Surface energy and mean nearest-neighbour distance computed for films that contain cobalt

The data set contains 11 films that contain cobalt. For each, the surface energy and mean nearest-neighbour distance were calculated with PBEsol, using the unnamed code.

```
crystal,crystal structure,film,surface energy (J/m²),mean nearest-neighbour distance (Å)
VCoSi(010),Pnma,5.3 Å,3.293,2.269
CoNiB2(100),Pmn2_1,4.5 Å,3.155,1.915
Al3CoRhRu(010),Amm2,4.1 Å,2.555,2.499
Al5Co4Pt(110),P4/mmm,7.9 Å,2.298,2.441
Al4GaCo5(110),P4/mmm,8.0 Å,2.297,2.409
Co2NiPd(11-20),R-3m,6.4 Å,2.294,2.384
CoCu3(001),C2/c,5.3 Å,2.144,2.415
AlCoAg(100),I4mm,7.2 Å,2.123,2.438
BaCo2Ge2(100),I4/mmm,9.9 Å,1.435,2.462
SrCoGe2O6(001),C2/c,7.9 Å,0.831,1.836
CoS(10-10),NiAs type,14.3 Å,0.657,2.236
```

Within the table, the mean nearest-neighbour distance is largest for Al3CoRhRu(010), at 2.499 Å, and smallest for SrCoGe2O6(001), at 1.836 Å. In this table, the mean nearest-neighbour distance and the surface energy show no clear relation.